Below are 15 crystals that contain sulfur. Their formation energy, volume per atom, effective hole mass and density were calculated with rev-vdW-DF2. The program was VASP 6.6.1. Whether all of these crystals can be made is not answered by such calculations. Some of them have only been studied on paper.

```
crystal,structure,formation energy (eV/atom),volume per atom (Å³),hole mass (mₑ),density (g/cm³)
Mo4TeSe4S3,Pm,-0.748,20.00,1.105,6.4
Sn2SbS2Br3,Cmc2_1,-0.714,29.36,1.902,4.7
PbSnS2,Pmn2_1,-0.610,25.55,0.366,6.3
GeSnS2,Pmc2_1,-0.493,22.65,0.782,4.7
SiGe3S8,I-42m,-0.475,21.85,1.132,3.2
SnPS3,R-3,-0.427,24.01,0.702,3.4
PtSnSe2S2,P2_1/m,-0.425,22.48,0.430,6.6
SnSeS,Pm,-0.415,24.85,0.678,5.1
CdSnS2,R3m,-0.415,27.86,0.881,4.4
Sn3Se4S2,P-3m1,-0.389,25.17,0.541,5.4
Sn3Se5S,P31m,-0.367,25.74,0.642,5.6
Ge5Sn3Se5S3,Pm,-0.365,24.02,0.367,5.2
SnPbTeS,Amm2,-0.361,29.44,0.193,6.8
Ge4SeS3,R3m,-0.331,21.37,0.189,4.5
P2Te2S,R-3m,0.064,23.22,0.227,5.0
```

The effective hole mass ranges from 0.189 mₑ for Ge4SeS3 to 1.902 mₑ for Sn2SbS2Br3. The formation energy and the effective hole mass tend to move in opposite directions. There may be exceptions. An exception is CdSnS2. Its formation energy of -0.415 eV/atom is higher than the -0.610 eV/atom of PbSnS2. Its effective hole mass of 0.881 mₑ is larger than the 0.366 mₑ of PbSnS2.